# Calculated Young's modulus, elastic constant C13 and volume per atom for crystals that contain iron

The table below gives the Young's modulus, elastic constant C13 and volume per atom of 9 crystals that contain iron, calculated with SevenNet-l3i5 in SevenNet.

| crystal | Young's modulus (GPa) | C13 (GPa) | volume per atom (Å³) |
|---|---|---|---|
| Sc2MnFeSi2 (P-4m2) | 62.7 | 115 | 16.046 |
| Sr3ZnFe2O6 (P4/mmm) | 125.4 | 34 | 14.289 |
| V2FeRu (P4/mmm) | 148.2 | 238 | 12.761 |
| FeNiIr2 (P4/mmm) | 258.2 | 231 | 12.696 |
| La2TiFeO6 (P4/mmm) | 149.3 | 98 | 12.510 |
| La2AlFeO6 (P4/mmm) | 209.3 | 51 | 11.574 |
| Fe2RuSbO6 (R3) | 149.4 | 165 | 11.447 |
| FeCo3Si4 (R3) | 203.0 | 144 | 10.914 |
| FeW3B8 (P3m1) | 296.7 | 220 | 8.956 |

Of the crystals listed, Sc2MnFeSi2 has the largest volume per atom, at 16.046 Å³, and FeW3B8 the smallest volume per atom, at 8.956 Å³. Taken as a whole, the table suggests that a smaller volume per atom usually accompanies a higher Young's modulus. An exception is FeNiIr2 compared with Fe2RuSbO6: although the Young's modulus of FeNiIr2 is higher (258.2 GPa against 149.4 GPa), its volume per atom is larger (12.696 Å³ against 11.447 Å³).